Reading a table of band gap, formation energy and volume per atom for crystals that contain calcium

We calculated the band gap, formation energy and volume per atom of 9 crystals that contain calcium with PBE, running the calculations in VASP 6.6.1. The table gathers the results. Unlike the other values, the mean atomic mass is simply worked out from the formula of each crystal.

```
crystal,structure,mean atomic mass (u),band gap (eV),formation energy (eV/atom),volume per atom (Å³)
Ca2Mg2CdCuS6,P31m,41.42,0.0,-1.1264,22.07
SrCaPt10,P6/mmm,173.21,0.0,-0.5301,18.80
CaYAl8,Cmmm,34.48,0.0,-0.2079,20.55
CaAg3,Cu3Au type,90.92,0.0,-0.1473,21.30
CaMgHN,C2,19.85,2.3,-0.6699,13.34
BaCaHfTiO6,F-43m,49.98,2.4,-3.1911,13.35
CaCdI2F2,R-3m,74.05,2.6,-1.7684,35.77
CaZrO3,Imma,35.86,3.6,-3.3052,13.37
CaLi2SiO4,I-42m,18.25,5.3,-2.7053,10.60
```

As a rough rule, crystals with a higher formation energy tend to have a smaller band gap. The trend breaks for CaMgHN and Ca2Mg2CdCuS6: CaMgHN has a higher formation energy (−0.6699 eV/atom, against −1.1264 eV/atom for Ca2Mg2CdCuS6), but the band gap of CaMgHN is larger, at 2.3 eV against 0.0 eV.